### Defect formation energy and maximum gap near the Fermi level for a set of point defects in crystals that contain sulfur

The table below lists the defect formation energy and maximum gap near the Fermi level of 12 point defects in crystals that contain sulfur, as calculated with r2SCAN in VASP.

```
crystal      crystal structure                                                      defect  defect formation energy (eV)  max. gap near the Fermi level (eV)
Zn2HgSeS2                 P3m1  Zn-on-Hg antisite (next to 1 S and 3 Se), cell of 36 atoms                        −1.622                                0.55
Zn6TeSe3S2                  Pm                           Se interstitial, cell of 25 atoms                         2.515                                1.40
Zr2Sn2Se3S5                 Cm  Se-on-Sn antisite (next to 5 S and 1 Se), cell of 24 atoms                         2.237                                0.25
ZrHfTeS3                     –                   S-on-Te antisite, sheet, cell of 36 atoms                        −1.211                                0.52
CdS                  rock salt                           Cd interstitial, cell of 33 atoms                         4.172                                0.74
In5AgSe4S4               P-42m                          S-on-Se antisite, cell of 28 atoms                        −0.070                                0.65
Rb4TeS                    R-3m                                 S vacancy, cell of 23 atoms                         4.149                                1.50
Na2Cu4S3                  C2/m                 Na vacancy (13-fold site), cell of 35 atoms                         1.911                                0.32
MgSO4                     Cmcm                                 S vacancy, cell of 35 atoms                         9.896                                4.59
MgZn5Te3S3                  Pm                  Te vacancy (site 2 of 3), cell of 23 atoms                         3.114                                1.57
Pb4TeS3                   Amm2                  Pb vacancy (site 1 of 3), cell of 31 atoms                         2.427                                0.89
KPt2S3                    R-3m                           Pt interstitial, cell of 25 atoms                         0.856                                1.03
```

As a rule, though not without exceptions, the maximum gap near the Fermi level is larger for those crystals whose defect formation energy is higher. If the Se-on-Sn antisite in Zr2Sn2Se3S5 is compared with the Zn-on-Hg antisite in Zn2HgSeS2, the tendency is seen to be reversed. The defect formation energy of the Se-on-Sn antisite in Zr2Sn2Se3S5 (2.237 eV) is higher than that of the Zn-on-Hg antisite in Zn2HgSeS2 (−1.622 eV), whereas its maximum gap near the Fermi level (0.25 eV) is smaller than that of the Zn-on-Hg antisite in Zn2HgSeS2 (0.55 eV).

A further exception is given by the Cd interstitial in CdS and the Se interstitial in Zn6TeSe3S2: the Cd interstitial in CdS has the higher defect formation energy (4.172 eV against 2.515 eV), yet its maximum gap near the Fermi level of 0.74 eV is smaller than the 1.40 eV found for the Se interstitial in Zn6TeSe3S2. Of the crystals listed, the S vacancy in MgSO4 has the highest defect formation energy (9.896 eV), while the Zn-on-Hg antisite in Zn2HgSeS2 has the lowest defect formation energy (−1.622 eV).